Density of states near the Fermi level, degree of spin polarisation near the Fermi level and maximum atomic spin moment for crystals that contain cobalt, as calculated

Here we collect 10 crystals that contain cobalt together with their density of states near the Fermi level, degree of spin polarisation near the Fermi level and maximum atomic spin moment. Every value was calculated with PBEsol, using GPAW.

```
crystal            DOS within 0.2 eV of the Fermi level (states/eV per atom)  degree of spin polarisation (%)  max. spin moment of an atom (μB)
V2Mn3Ga2Co (R3m)                                                        0.49                               77                               1.2
CoSb (P6/mmm)                                                           0.77                               19                               0.3
CoNiPt2 (P3m1)                                                          1.16                               65                               2.0
Co3PtSi4 (Amm2)                                                         0.59                               30                               0.4
TiAlCoIr (Pmmm)                                                         0.52                               40                               0.8
CrAl2FeCo4 (R-3m)                                                       0.60                               94                               2.7
Ti3Co5 (Im-3m)                                                          1.50                               58                               0.9
AlCoCu4Ag2 (Pmm2)                                                       0.71                               59                               1.5
CoAg (P4/mmm)                                                           1.11                               72                               1.8
Co4PdPt2Ru (P2/m)                                                       1.28                               34                               1.9
```

Of all the crystals in the table, CrAl2FeCo4 has the largest maximum atomic spin moment, 2.7 μB, and CoSb the smallest, 0.3 μB. As a rule of thumb, a larger maximum atomic spin moment goes with a higher degree of spin polarisation near the Fermi level in this table, with some exceptions. One exception: Co4PdPt2Ru has a larger maximum atomic spin moment than V2Mn3Ga2Co (1.9 μB against 1.2 μB), while its degree of spin polarisation near the Fermi level is lower (34 % against 77 %).